The table below gives calculated density, band gap and volume per atom for 6 crystals of space group R3 that contain nitrogen, obtained with r2SCAN+rVV10 as implemented in VASP. Unlike the other columns, the mean atomic mass comes straight from the composition and involves no calculation of the crystal.

\begin{tabular}{lrrrr}
\hline
crystal & density (g/cm³) & band gap (eV) & volume per atom (Å³) & mean atomic mass (u) \\
\hline
Hf3Ge3N8 & 7.8 & 1.66 & 13.2 & 61.8 \\
Al5BN6 & 3.3 & 5.11 & 9.5 & 19.1 \\
Ge3Sn3N8 & 6.2 & 1.06 & 13.0 & 49.0 \\
In5BN6 & 6.9 & 0.45 & 13.4 & 55.7 \\
Zr3Ge3N8 & 5.7 & 2.59 & 12.6 & 43.1 \\
AlGa5N6 & 5.7 & 2.72 & 11.2 & 38.3 \\
\hline
\end{tabular}

In most cases, the entries with a larger band gap are those with a smaller volume per atom. One counter-example is Hf3Ge3N8, whose band gap of 1.66 eV is larger than the 1.06 eV of Ge3Sn3N8. Even so, its volume per atom is larger, at 13.2 Å³ compared with 13.0 Å³.